We calculated the formation energy, Young's modulus and minimum optical phonon frequency of 13 crystals of space group Pmmm with PET-OMat-S, using UPET 0.3.1, and collect the values below.

\begin{tabular}{lrrr}
\hline
crystal & formation energy (eV/atom) & Young's modulus (GPa) & min. optical phonon at Γ (cm⁻¹) \\
\hline
NiRhRu2 & 0.122 & 351 & 137.58 \\
Fe2CoNi4Pt & -0.121 & 243 & 115.78 \\
V2Ni5Pd5 & -0.153 & 210 & 76.75 \\
MnFe2Co3Ni2 & 0.007 & 201 & 147.07 \\
MnFe2Ni & 0.018 & 188 & 129.46 \\
Mn2FeNi5 & -0.078 & 182 & 145.35 \\
TiAlCoPt & -0.696 & 178 & 71.87 \\
MnFeNi2 & -0.025 & 156 & 144.60 \\
CoAgPdPt & 0.115 & 146 & 103.83 \\
Mn2Zn4FePt & -0.127 & 141 & 72.45 \\
Zn4AuPd2Pt & -0.484 & 126 & 70.78 \\
Sc4AlInIr2 & -0.734 & 110 & 51.25 \\
K3NaH4 & -0.190 & 28 & -113.79 \\
\hline
\end{tabular}

No crystal in the table exceeds the Young's modulus of NiRhRu2, and none falls below that of K3NaH4. As the minimum optical phonon frequency grows, the Young's modulus tends to grow with it, though not in every case.

MnFeNi2 and V2Ni5Pd5 go against this tendency. MnFeNi2 has the higher minimum optical phonon frequency (144.60 cm⁻¹ against 76.75 cm⁻¹), yet its Young's modulus, 156 GPa, is lower than that of V2Ni5Pd5, 210 GPa. Crystals that contain nickel (7 in the table) reach a mean Young's modulus of 219 GPa, compared with 122 GPa for the rest. In the phonon table, imaginary frequencies are written as negative numbers. Their presence means that this form of the structure is not stable.